Calculated minimum direct gaps of crystals that contain gallium

Using Quantum ESPRESSO with PBE+D3(BJ), we computed the minimum direct gaps for a set of 6 crystals that contain gallium, listed in the table that follows. Structural relaxation was done in a separate step with PBE, ahead of these calculations. The mean atomic mass in the table is not a calculated result but follows directly from each formula.

```
crystal        structure  minimum direct gap (eV)  mean atomic mass (u)
GaB5P6                Cm                    0.439                    26
GaAlN2               R3m                    2.529                    31
GaAlN2             P-4m2                    2.663                    31
GaN          zinc blende                    1.563                    42
Al2Ga3As3P2          R3m                    0.915                    55
Al3GaSb2P2         P-4m2                    0.788                    57
```

The largest minimum direct gap belongs to GaAlN2 (P-4m2) and the smallest minimum direct gap to GaB5P6, with 2.663 eV and 0.439 eV respectively. We see no clear connection between the minimum direct gap and the mean atomic mass across these crystals. Splitting the table helps here: crystals that contain phosphorus (3 of them) average 0.714 eV in minimum direct gap, the remaining ones 2.252 eV.